The change in volume per atom and distance to the site's neighbours of 8 point defects in crystals that contain sulfur were calculated with MACE-MPA-0 in MACE 0.3.16 and are gathered in the table that follows.

| crystal | crystal structure | defect | change in volume (%) | mean distance to neighbours (Å) |
|---|---|---|---|---|
| SnS2 | Fd-3m | 25% Fe | -5.229 | 2.295 |
| Sn4Se3S5 | R3m | 12.5% Ga | -1.497 | 2.555 |
| Zn2SeS | P-4m2 | P-doped, −0.8% biaxial strain in the (001) plane, cell of 32 atoms | -0.313 | 2.294 |
| ReMoTe2S2 | Imm2 | P-doped, cell of 24 atoms | 0.342 | 2.397 |
| Zn6SeS5 | Cm | P-doped, cell of 24 atoms | 0.665 | 2.302 |
| ZnCd2HgS4 | P3m1 | 6.25% As | 1.188 | 2.570 |
| GeSnSeS3 | C2/m | Cl-doped, cell of 24 atoms | 1.871 | 2.789 |
| Cd6SeS5 | Cm | 20% As | 2.724 | 2.643 |

On the whole, the change in volume per atom follows the distance to the site's neighbours. Where the distance to the site's neighbours is larger, the change in volume per atom is usually larger too. Among the crystals that break the pattern are Sn4Se3S5 with 12.5% Ga and P-doped Zn6SeS5, where a larger distance to the site's neighbours for Sn4Se3S5 with 12.5% Ga (2.555 Å against 2.302 Å) goes with a smaller change in volume per atom (-1.497 % against 0.665 %). The crystals SnS2 with 25% Fe and P-doped Zn2SeS have nearly the same distance to the site's neighbours, 2.295 Å and 2.294 Å, but their change in volume per atom differs clearly, at -5.229 % and -0.313 %. Of the crystals in the table, Cl-doped GeSnSeS3 has the largest distance to the site's neighbours, at 2.789 Å, and P-doped Zn2SeS has the smallest, at 2.294 Å.